**Calculated band gaps of crystals that contain indium**

In the table that follows, 11 crystals that contain indium are listed together with their band gaps. These values were not measured but calculated, with G0W0@PBE in VASP 6.6.1. The crystal structures had been relaxed beforehand with PBEsol. No calculation was needed for the mean atomic mass, which was obtained from the formula of each crystal.

| crystal | band gap (eV) | mean atomic mass (u) |
|---|---|---|
| Al3InO6 (R-3) | 6.08 | 29.18 |
| Li2ScInO4 (I-4m2) | 4.61 | 29.71 |
| ScInO3 (R-3) | 4.45 | 41.55 |
| InAlN2 (Cm) | 2.39 | 42.45 |
| Sc3AlIn2N6 (Pmm2) | 2.32 | 39.63 |
| AlGa2In3P6 (P31m) | 1.74 | 58.06 |
| AlIn2AsP2 (I-4m2) | 1.58 | 65.58 |
| In2Te5 (I4/m) | 1.22 | 123.95 |
| Ga2InN3 (P3m1) | 1.13 | 49.38 |
| SrIn2P2 (P6_3/mmc) | 0.87 | 75.84 |
| LiInC (P6_3/mmc) | 0.63 | 44.59 |

Crystals with a larger band gap tended to have a lower mean atomic mass. This did not hold for AlIn2AsP2 and LiInC. The band gap of AlIn2AsP2 was larger (1.58 eV against 0.63 eV), while its mean atomic mass was higher (65.58 u against 44.59 u).

Splitting the table into the 3 crystals that contain oxygen and the rest gave mean values of the band gap of 5.05 eV and 1.48 eV, respectively. Among the crystals of the table, Al3InO6 had the largest band gap, at 6.08 eV, and LiInC the smallest, at 0.63 eV.